### Point defects in crystals that contain gallium: change in volume per atom and distance to the site's neighbours

Below are the change in volume per atom and distance to the site's neighbours of 7 point defects in crystals that contain gallium. All values come from calculations with MACE-MPA-0 in MACE 0.3.16.

| crystal | crystal structure | defect | change in volume (%) | mean distance to neighbours (Å) |
|---|---|---|---|---|
| Al4GaSb4P | R3m | Pb-doped, cell of 40 atoms | 2.28 | 2.876 |
| Zn2GaCuS4 | I-42m | Al-doped, cell of 32 atoms | -0.54 | 2.299 |
| Ga2CdSe4 | I-4 | 10% Si, −0.5% biaxial strain in the (001) plane | -0.60 | 2.327 |
| GaSb | zinc blende | Al-doped, cell of 54 atoms | -0.01 | 2.682 |
| AlGa7P6N2 | R3m | 14.3% Zn | -0.77 | 2.004 |
| AlGa5As5P | P3m1 | 6.67% Te | 1.01 | 2.706 |
| GaInP2 | Pmn2_1 | Fe-doped, cell of 32 atoms | -1.06 | 2.330 |

Among these crystals, Pb-doped Al4GaSb4P has the largest distance to the site's neighbours, at 2.876 Å, while AlGa7P6N2 with 14.3% Zn has the smallest, at 2.004 Å. Where the distance to the site's neighbours is larger, the change in volume per atom is usually larger too. The tendency does not hold for Fe-doped GaInP2 and Al-doped Zn2GaCuS4. Of the two, Fe-doped GaInP2 has the larger distance to the site's neighbours (2.330 Å against 2.299 Å), while its change in volume per atom is smaller: -1.06 % against -0.54 %.